**Calculated values of Young's modulus, bulk modulus and density for a set of crystals that contain tantalum**

Each row below is one of 19 crystals that contain tantalum, with its Young's modulus, bulk modulus and density as calculated by SevenNet 0.13.0 using SevenNet-0. Whether every crystal here can be made is beyond what these calculations show. Some exist only as computed structures.

| crystal | structure | Young's modulus (GPa) | bulk modulus (GPa) | density (g/cm³) |
|---|---|---|---|---|
| Ta2Nb2WMoP6 | Amm2 | 187 | 196.52 | 9.08 |
| TaZnO3 | cubic perovskite | 155 | 193.07 | 7.65 |
| LiTaO3 | R-3c | 216 | 137.72 | 7.15 |
| Ti2TaPd3Si3 | Amm2 | 108 | 162.02 | 8.33 |
| Y2TaAs3O | Immm | 79 | 92.59 | 6.56 |
| TaSbO5 | Amm2 | 180 | 181.45 | 6.41 |
| HfTaSi2Ge2 | C2 | 143 | 146.52 | 9.56 |
| Na2TaNbO6 | R3 | 134 | 111.14 | 5.57 |
| Ta2NbVO8 | C222 | 82 | 133.72 | 6.60 |
| RbTa2O5 | Cmmm | 217 | 163.95 | 8.33 |
| TaC | NiAs type | 330 | 268.90 | 13.62 |
| LuTaO4 | Cmmm | 207 | 176.60 | 8.93 |
| Ta2WSi6 | C222 | 174 | 194.44 | 9.19 |
| Ca2TaSnO6 | P4/mmm | 156 | 137.53 | 5.86 |
| TaNbAs2O10 | P4mm | 132 | 104.70 | 5.12 |
| ZrTaMo | Cmmm | 50 | 151.13 | 10.89 |
| TaNbW2 | P2/m | 122 | 251.27 | 15.55 |
| Ta2VMoO8 | Cm | 101 | 137.56 | 6.34 |
| ScTa2FeO8 | Imm2 | 217 | 185.53 | 6.90 |

If you sort by density, TaNbW2 comes out on top with 15.55 g/cm³, while TaNbAs2O10 sits at the bottom with 5.12 g/cm³. On the whole, bulk modulus and density rise together here: a higher bulk modulus usually comes with a higher density. One exception is TaZnO3. Its bulk modulus is higher than that of HfTaSi2Ge2 (193.07 GPa against 146.52 GPa), yet its density is lower (7.65 g/cm³ against 9.56 g/cm³). The same happens with ScTa2FeO8 and ZrTaMo. Although ScTa2FeO8 has a higher bulk modulus than ZrTaMo (185.53 GPa versus 151.13 GPa), its density of 6.90 g/cm³ is lower than that of ZrTaMo, which is 10.89 g/cm³. If you split the table, the 12 crystals that contain oxygen come to a mean density of 6.79 g/cm³, compared with 10.89 g/cm³ for the rest.